### Calculated density, mean nearest-neighbour distance and minimum direct gap of crystals of space group R-3m

For 14 crystals of space group R-3m, the density, mean nearest-neighbour distance and minimum direct gap were calculated with PBEsol in VASP 6.6.1, and the results are collected in the table. The mean atomic mass requires no calculation beyond the formula, so it is not a computed result.

```json
[
  {"crystal": "Pb3P2O8", "density (g/cm³)": 7.8, "mean nearest-neighbour distance (Å)": 1.75, "minimum direct gap (eV)": 3.4, "mean atomic mass (u)": 62.4},
  {"crystal": "Ba3P2O8", "density (g/cm³)": 5.3, "mean nearest-neighbour distance (Å)": 1.81, "minimum direct gap (eV)": 5.2, "mean atomic mass (u)": 46.3},
  {"crystal": "AlGaAu2O4", "density (g/cm³)": 10.0, "mean nearest-neighbour distance (Å)": 1.99, "minimum direct gap (eV)": 1.7, "mean atomic mass (u)": 69.3},
  {"crystal": "MgO", "density (g/cm³)": 3.6, "mean nearest-neighbour distance (Å)": 2.11, "minimum direct gap (eV)": 4.0, "mean atomic mass (u)": 20.2},
  {"crystal": "YIn3N4", "density (g/cm³)": 7.8, "mean nearest-neighbour distance (Å)": 2.35, "minimum direct gap (eV)": 0.8, "mean atomic mass (u)": 61.2},
  {"crystal": "MgCdS2", "density (g/cm³)": 4.5, "mean nearest-neighbour distance (Å)": 2.63, "minimum direct gap (eV)": 1.5, "mean atomic mass (u)": 50.2},
  {"crystal": "K3Cu3P2", "density (g/cm³)": 3.4, "mean nearest-neighbour distance (Å)": 2.65, "minimum direct gap (eV)": 1.3, "mean atomic mass (u)": 46.2},
  {"crystal": "Mg2TeS", "density (g/cm³)": 4.0, "mean nearest-neighbour distance (Å)": 2.73, "minimum direct gap (eV)": 1.0, "mean atomic mass (u)": 52.1},
  {"crystal": "Li3AgBr4", "density (g/cm³)": 4.5, "mean nearest-neighbour distance (Å)": 2.73, "minimum direct gap (eV)": 2.9, "mean atomic mass (u)": 56.0},
  {"crystal": "CaPbS2", "density (g/cm³)": 5.3, "mean nearest-neighbour distance (Å)": 2.86, "minimum direct gap (eV)": 1.6, "mean atomic mass (u)": 77.8},
  {"crystal": "Rb4HgP2", "density (g/cm³)": 3.7, "mean nearest-neighbour distance (Å)": 2.97, "minimum direct gap (eV)": 0.9, "mean atomic mass (u)": 86.3},
  {"crystal": "Pb5Se2S3", "density (g/cm³)": 8.0, "mean nearest-neighbour distance (Å)": 2.98, "minimum direct gap (eV)": 0.2, "mean atomic mass (u)": 129.0},
  {"crystal": "Pb4Se3S", "density (g/cm³)": 8.2, "mean nearest-neighbour distance (Å)": 3.02, "minimum direct gap (eV)": 0.2, "mean atomic mass (u)": 137.2},
  {"crystal": "Pb5Te4Se", "density (g/cm³)": 8.3, "mean nearest-neighbour distance (Å)": 3.17, "minimum direct gap (eV)": 0.6, "mean atomic mass (u)": 162.5}
]
```

As a rule, a larger minimum direct gap goes with a smaller mean nearest-neighbour distance, though the pattern is not strict. The trend does not hold everywhere. Compared with YIn3N4, CaPbS2 has a larger minimum direct gap (1.6 eV against 0.8 eV), but its mean nearest-neighbour distance is larger (2.86 Å against 2.35 Å). Li3AgBr4 is another exception: it has the larger minimum direct gap (2.9 eV against 1.5 eV for MgCdS2), yet its mean nearest-neighbour distance is larger, at 2.73 Å compared with 2.63 Å. Taking the 4 crystals that contain oxygen as a group, their mean minimum direct gap is 3.6 eV. The remaining crystals average 1.1 eV.